## Table of electron affinity, ionisation energy and band gap for films that contain caesium

The values in the following table are the electron affinity, ionisation energy and band gap of 6 films that contain caesium. I obtained them from HSE06 calculations carried out in VASP. Before these calculations I relaxed the crystal structures with a different method, r2SCAN.

| crystal | crystal structure | film | electron affinity (eV) | ionisation energy (eV) | band gap (eV) |
|---|---|---|---|---|---|
| CsCl(110) | CsCl type | 8.4 Å | 1.0 | 6.30 | 5.336 |
| Cs2TeCl6(111) | Fm-3m | 18.1 Å | 3.1 | 6.66 | 3.562 |
| CsNa2Bi(110) | Heusler | 11.5 Å | 2.0 | 2.48 | 0.450 |
| Cs3K2AgSb2(11-20) | R-3m | 9.3 Å | 2.1 | 2.68 | 0.578 |
| Cs2PtH3F3(110) | Fmm2 | 12.4 Å | 2.4 | 6.33 | 3.894 |
| Cs2ScCoBr6(10-10) | P-3m1 | 19.7 Å | 2.1 | 4.15 | 2.063 |

I see a general tendency for the ionisation energy to be higher in crystals whose band gap is larger. The ionisation energy of CsCl(110) is lower than that of Cs2TeCl6(111) (6.30 eV against 6.66 eV), even though CsCl(110) has the larger band gap (5.336 eV against 3.562 eV).